**Calculated density and shear modulus of crystals of space group I4/mmm that contain oxygen**

The density and shear modulus given here for 6 crystals of space group I4/mmm that contain oxygen are results of MACE-MPA-0 calculations run in MACE 0.3.16.

\begin{tabular}{lrr}
\hline
crystal & density (g/cm³) & shear modulus (GPa) \\
\hline
Sr4As2O & 4.4 & 28.78 \\
Ba2CaGe4PbO12 & 6.9 & 94.43 \\
ZrTiNb2O8 & 5.9 & 68.87 \\
Sr4Bi2O & 5.8 & 25.76 \\
Zr3Hf2O10 & 7.8 & 90.25 \\
Sr4Sb2O & 4.7 & 26.60 \\
\hline
\end{tabular}

Among these crystals, the shear modulus is highest for Ba2CaGe4PbO12 (94.43 GPa) and lowest for Sr4Bi2O (25.76 GPa). Most crystals with a higher density also show a higher shear modulus. Sr4Bi2O and Sr4As2O are one exception to this tendency: Sr4Bi2O has the higher density (5.8 g/cm³ against 4.4 g/cm³), yet its shear modulus is lower (25.76 GPa against 28.78 GPa). Down the group, Sr4As2O 28.78 GPa, Sr4Sb2O 26.60 GPa, Sr4Bi2O 25.76 GPa, the shear modulus decreases at every step.